**Table of gap between filled and empty levels and maximum atomic spin moment for point defects in crystals that contain nitrogen**

Listed below are 7 point defects in crystals that contain nitrogen with their gap between filled and empty levels and maximum atomic spin moment, as obtained from mBJ calculations in VASP 6.6.1. Structures: relaxed with r2SCAN prior to the calculations reported here.

| crystal | crystal structure | defect | gap between filled and empty levels (eV) | max. spin moment of an atom (μB) |
|---|---|---|---|---|
| Ge3N4 | P31c | Ge vacancy (site 1 of 2), cell of 27 atoms | 0.487 | 0.9 |
| InAlN2 | R3m | In vacancy, cell of 27 atoms | 1.125 | 0.6 |
| Si3Sn3N8 | P-6 | C-doped, cell of 28 atoms | 2.510 | 0.4 |
| Sc2InN3 | I4/mmm | In vacancy, cell of 29 atoms | 0.000 | 0.4 |
| ScInN2 | R-3m | Sc vacancy, cell of 27 atoms | 0.000 | 0.3 |
| Al5BN6 | R3 | Ge-doped, cell of 48 atoms | 0.915 | 0.3 |
| MgSiN2 | Pna2_1 | 12.5% Sb | 1.202 | 0.2 |

The largest maximum atomic spin moment in the table belongs to the Ge vacancy in Ge3N4 (0.9 μB), the smallest maximum atomic spin moment to MgSiN2 with 12.5% Sb (0.2 μB). No clear relation between gap between filled and empty levels and maximum atomic spin moment is seen in this table.